Table of volume per atom and density for crystals that contain tantalum

Calculated values (PET-OMat-S, UPET 0.3.1) of the volume per atom and density for 12 crystals that contain tantalum follow. Mean atomic mass comes from the formula alone, not from the calculations.

```
crystal            volume per atom (Å³)  mean atomic mass (u)  density (g/cm³)
TaRe2Mo2P5 (Amm2)                  14.7                  90.0             10.2
Ta2W2Mo (I4mm)                     16.8                 165.1             16.3
K2TaNbO6 (Fm-3m)                   13.2                  44.8              5.6
Zr3Ta3In4 (Amm2)                   21.3                 127.6              9.9
TaCrC2 (P-6)                       10.6                  64.2             10.1
Ti2TaCo8Mo (P3m1)                  12.2                  70.3              9.5
TaAl2Co3 (Cm)                      13.0                  68.6              8.8
Ta3WMo2N6 (P3)                     11.2                  83.6             12.4
TaVNi6 (P2_1/m)                    11.7                  73.0             10.3
Ta2CrC2 (R-3m)                     11.9                  87.6             12.2
TaMnSi (P-62m)                     13.8                  88.0             10.6
TaCu (C2/m)                        15.4                 122.2             13.2
```

Volume per atom ranges from 10.6 Å³ for TaCrC2 to 21.3 Å³ for Zr3Ta3In4. As a rule, a higher mean atomic mass goes with a larger volume per atom, though not in every case. The tendency fails for Ta3WMo2N6 and K2TaNbO6. Although Ta3WMo2N6 has the higher mean atomic mass (83.6 u against 44.8 u), its volume per atom is smaller (11.2 Å³ against 13.2 Å³).